## Calculated density and volume per atom of crystals that contain nitrogen

The density and volume per atom given here for 14 crystals that contain nitrogen are results of LDA calculations run in SIESTA 5.4.2. The mean atomic mass is fixed by the formula of each crystal. LDA usually underestimates volumes slightly. As a result, it slightly overestimates densities. The calculations say nothing about whether each crystal can actually be made. Several of them are hypothetical.

| crystal | structure | mean atomic mass (u) | density (g/cm³) | volume per atom (Å³) |
|---|---|---|---|---|
| Ba3FeN3 | P6_3/m | 73 | 5.81 | 20.80 |
| Cu3N | ReO3 type | 51 | 6.49 | 13.09 |
| Zr3Hf2N5 | I4/mmm | 70 | 10.17 | 11.44 |
| MgZn2C3N6 | C2/m | 23 | 3.70 | 10.28 |
| YAl2InN4 | P2/m | 39 | 6.10 | 10.67 |
| Sc2AlN3 | P2_1/m | 26 | 4.39 | 10.03 |
| GaB2N3 | P3m1 | 22 | 4.92 | 7.50 |
| ScAlN2 | P4/mmm | 25 | 4.27 | 9.71 |
| AlBN2 | P3m1 | 16 | 3.40 | 8.02 |
| YSc2AlN4 | P1 | 33 | 4.82 | 11.27 |
| Si3GeSn2N8 | Pm | 36 | 4.86 | 12.35 |
| Al2Ga3In3N8 | Pm | 45 | 6.07 | 12.29 |
| LiAgSnN2 | P-4m2 | 52 | 6.41 | 13.54 |
| TaNbN2 | Imm2 | 75 | 11.97 | 10.47 |

The largest volume per atom in the table belongs to Ba3FeN3, at 20.80 Å³, and the smallest to GaB2N3, at 7.50 Å³. In general, the volume per atom is larger where the mean atomic mass is higher. An exception appears when TaNbN2 is compared with Si3GeSn2N8. With a mean atomic mass of 75 u against 36 u, TaNbN2 has the higher mean atomic mass, while its volume per atom (10.47 Å³) is smaller than that of Si3GeSn2N8 (12.35 Å³).